**The band gaps of crystals of space group Cm**

The band gaps of 10 crystals of space group Cm are shown below. They were computed with Quantum ESPRESSO 7.5 at the AM05 level. The crystal structures had been relaxed with PBE before these calculations. Unlike the other values, the mean atomic mass follows directly from the formula.

```
crystal     band gap (eV)  mean atomic mass (u)
AlIn4As2P3           0.36                    73
Al2GaAs2P            1.43                    51
Ga4As3P              0.40                    67
Si5Ge6Pb             0.00                    65
BaLaBi2Sb2           0.00                   156
ScAlGaInO6           2.38                    35
BaPbBiSbS6           0.00                    87
Sc2GaInO6            2.57                    37
Tl6SbAsO6            1.26                   108
ScAlO3               3.86                    24
```

The mean atomic mass and the band gap tend to move in opposite directions. A higher mean atomic mass usually goes with a smaller band gap. Compare Tl6SbAsO6 and Si5Ge6Pb. The mean atomic mass is 108 u for Tl6SbAsO6 and 65 u for Si5Ge6Pb. The band gap is 1.26 eV for Tl6SbAsO6 and 0.00 eV for Si5Ge6Pb. So Tl6SbAsO6 has the higher mean atomic mass but the larger band gap. The table holds 3 crystals that contain scandium. The mean band gap is 2.94 eV for these and 0.49 eV for the rest. Not every crystal listed here is known to be possible to make. Calculations of this kind cannot decide this, and some of the crystals exist only on paper.